Below are 17 crystals of space group Pmm2. For each, the mean nearest-neighbour distance and Young's modulus are given. The values come from GFN1-xTB calculations in tblite.

| crystal | mean nearest-neighbour distance (Å) | Young's modulus (GPa) |
|---|---|---|
| In3As2P | 2.601 | 45.0 |
| NbMo3Se8 | 2.558 | 54.1 |
| NbWMo2Se8 | 2.542 | 65.6 |
| GaInAsP | 2.496 | 67.3 |
| Si5Ge6Sn | 2.465 | 93.2 |
| AlGa5As4P2 | 2.453 | 70.8 |
| Al3In3AsP5 | 2.430 | 70.7 |
| Al2In2AsP3 | 2.429 | 65.5 |
| GaAl3As4 | 2.425 | 74.1 |
| Al5InP6 | 2.415 | 83.0 |
| Al8As7P | 2.402 | 75.6 |
| Al6AsP5 | 2.394 | 92.5 |
| Al7GaAs4P4 | 2.394 | 86.7 |
| Al5GaAs3P3 | 2.393 | 86.2 |
| Al4GaInAs4P2 | 2.392 | 72.4 |
| B3AsP2 | 1.991 | 311.5 |
| B4P3N | 1.795 | 357.6 |

As a rule, the mean nearest-neighbour distance is smaller where the Young's modulus is higher. The rule is not strict. Compare Si5Ge6Sn and Al4GaInAs4P2. The Young's modulus of Si5Ge6Sn is higher: 93.2 GPa against 72.4 GPa. But its mean nearest-neighbour distance is larger: 2.465 Å against 2.392 Å. The mean nearest-neighbour distance is largest for In3As2P, 2.601 Å, and smallest for B4P3N, 1.795 Å.